We calculate the density and volume per atom of 14 crystals of space group P3m1 that contain tin with PBE, using the unnamed plane-wave code, and collect the results in the table below. The mean atomic mass is not a result of the calculations. It follows directly from the formula.

```
crystal     density (g/cm³)  mean atomic mass (u)  volume per atom (Å³)
Si2SnPb5               6.91                   151                 36.40
GeSn3                  5.34                   107                 33.35
ZnSn2Te2Se             5.73                   106                 30.74
HgSn2Te2Se             7.16                   129                 29.84
CdSn2Te2Se             6.36                   114                 29.75
Ge13Sn3                5.16                    81                 26.18
Ge2Sn3C                5.62                    86                 25.28
Si3Ge3Sn2              4.43                    67                 25.26
Si5Sn                  3.15                    43                 22.76
Si6GeSn                3.32                    45                 22.50
Si4Ge2SnC              3.96                    49                 20.38
Si2Sn3C3               5.31                    56                 17.52
Si4GeSnC2              3.96                    41                 17.19
SiGeSn2C4              5.79                    48                 13.84
```

The volume per atom is largest for Si2SnPb5, at 36.40 Å³, and smallest for SiGeSn2C4, at 13.84 Å³. Sort the table by volume per atom, and the mean atomic mass mostly increases along with it. Si5Sn and Si2Sn3C3 go against the tendency. The volume per atom of Si5Sn is larger (22.76 Å³, compared with 17.52 Å³), and still its mean atomic mass is lower: 43 u compared with 56 u. The 5 crystals that contain carbon have a mean volume per atom of 18.84 Å³. The others average 28.53 Å³. Only one element changes in ZnSn2Te2Se 30.74 Å³, CdSn2Te2Se 29.75 Å³, HgSn2Te2Se 29.84 Å³, moving down its group, yet the volume per atom goes up at some steps and down at others.